Here we compare 8 lithium interstitials by their maximum gap near the Fermi level and defect formation energy. Every value comes from an r2SCAN calculation in VASP.

| crystal | crystal structure | defect | max. gap near the Fermi level (eV) | defect formation energy (eV) |
|---|---|---|---|---|
| MgVO2 | C2/m | Li interstitial, cell of 33 atoms | 0.9 | 5.304 |
| SrMg2N2 | P4mm | Li interstitial, cell of 31 atoms | 1.4 | 1.212 |
| AlIn3P4 | P-43m | Li interstitial, cell of 33 atoms | 1.7 | 0.507 |
| Si5Sn3 | P-43m | Li interstitial, cell of 33 atoms | 0.7 | 0.152 |
| GaSb | zinc blende | Li interstitial, cell of 33 atoms | 0.4 | 0.084 |
| LaCl3 | P6_3/m | Li interstitial, cell of 25 atoms | 4.9 | -0.077 |
| ZnCd5Se3S3 | P3m1 | Li interstitial, cell of 49 atoms | 1.3 | -0.211 |
| MnNiHO3 | Cmc2_1 | Li interstitial, cell of 25 atoms | 1.1 | -0.436 |

This set of crystals reveals no clear connection between the defect formation energy and the maximum gap near the Fermi level. The maximum gap near the Fermi level ranges from 0.4 eV for the Li interstitial in GaSb up to 4.9 eV for the Li interstitial in LaCl3.

The defect energies apply to neutral defects and count atoms as exchanged with the pure elements.